Maximum gap near the Fermi level and change in volume per atom of point defects in crystals that contain selenium

VASP was used to calculate the maximum gap near the Fermi level and change in volume per atom of 9 point defects in crystals that contain selenium with r2SCAN+D3(BJ), and the results were entered in the table.

```
crystal     crystal structure                      defect  max. gap near the Fermi level (eV)  change in volume (%)
Sb2TeSe2                  R3m                      25% Bi                               0.281                -1.453
InSe                    P-6m2                    6.25% Re                               0.330                -1.316
InSbTe2Se                 R3m  As-doped, cell of 35 atoms                               0.463                -0.849
AlSe                    P-6m2   S-doped, cell of 32 atoms                               1.535                -0.844
GaIn3TeSe3               P3m1                    8.33% Si                               0.381                -0.761
W2Mo2Se3S5               P3m1  As-doped, cell of 36 atoms                               0.415                -0.592
BiSbSe3                  Pnma                    12.5% Sn                               0.809                -0.346
Mo4Se7S                  P3m1   W-doped, cell of 36 atoms                               0.678                 0.026
SnSeS                      Pm                     12.5% I                               0.819                 4.308
```

The table showed a tendency for crystals of larger maximum gap near the Fermi level to have a larger change in volume per atom. The tendency did not hold for S-doped AlSe and W-doped Mo4Se7S. With a larger maximum gap near the Fermi level (1.535 eV against 0.678 eV), S-doped AlSe nevertheless had the smaller change in volume per atom of the two (-0.844 % against 0.026 %). Another exception was found for As-doped InSbTe2Se and GaIn3TeSe3 with 8.33% Si. Although As-doped InSbTe2Se had the larger maximum gap near the Fermi level, at 0.463 eV compared with 0.381 eV for GaIn3TeSe3 with 8.33% Si, its change in volume per atom (-0.849 %) was smaller than that of GaIn3TeSe3 with 8.33% Si (-0.761 %). With a maximum gap near the Fermi level of 0.809 eV, BiSbSe3 with 12.5% Sn was close to SnSeS with 12.5% I (0.819 eV), but its change in volume per atom of -0.346 % differed clearly from the 4.308 % of SnSeS with 12.5% I.